We calculate the minimum optical phonon frequency and density of 13 crystals of space group P6_3/mmc. We use PET-OMAD-S and run the calculations in UPET 0.3.1. The table below shows the results.

```json
[
  {"crystal": "AlW2N", "min. optical phonon at Γ (cm⁻¹)": 38.1, "density (g/cm³)": 13.4},
  {"crystal": "Mg2HgPt", "min. optical phonon at Γ (cm⁻¹)": -26.5, "density (g/cm³)": 9.6},
  {"crystal": "Pd2Si", "min. optical phonon at Γ (cm⁻¹)": -124.6, "density (g/cm³)": 9.6},
  {"crystal": "WP2", "min. optical phonon at Γ (cm⁻¹)": 71.6, "density (g/cm³)": 8.4},
  {"crystal": "AlAgO2", "min. optical phonon at Γ (cm⁻¹)": 52.3, "density (g/cm³)": 6.3},
  {"crystal": "ScAgO2", "min. optical phonon at Γ (cm⁻¹)": 16.4, "density (g/cm³)": 5.7},
  {"crystal": "Li2CuSb", "min. optical phonon at Γ (cm⁻¹)": -104.9, "density (g/cm³)": 4.7},
  {"crystal": "MgScGe", "min. optical phonon at Γ (cm⁻¹)": 81.4, "density (g/cm³)": 4.2},
  {"crystal": "CaCuP", "min. optical phonon at Γ (cm⁻¹)": 100.6, "density (g/cm³)": 4.2},
  {"crystal": "Mg2Sn", "min. optical phonon at Γ (cm⁻¹)": 56.0, "density (g/cm³)": 4.1},
  {"crystal": "SrAl2P2", "min. optical phonon at Γ (cm⁻¹)": 56.2, "density (g/cm³)": 3.0},
  {"crystal": "LiAlC", "min. optical phonon at Γ (cm⁻¹)": -89.0, "density (g/cm³)": 2.2},
  {"crystal": "NaLiS2", "min. optical phonon at Γ (cm⁻¹)": -45.3, "density (g/cm³)": 2.1}
]
```

The minimum optical phonon frequency neither rises nor falls in any clear way with the density here. The minimum optical phonon frequency of CaCuP is 100.6 cm⁻¹. This is the highest value here. The lowest value belongs to Pd2Si, at −124.6 cm⁻¹. In this table, a negative frequency marks an imaginary phonon mode. Such a mode means the structure is not stable in this form.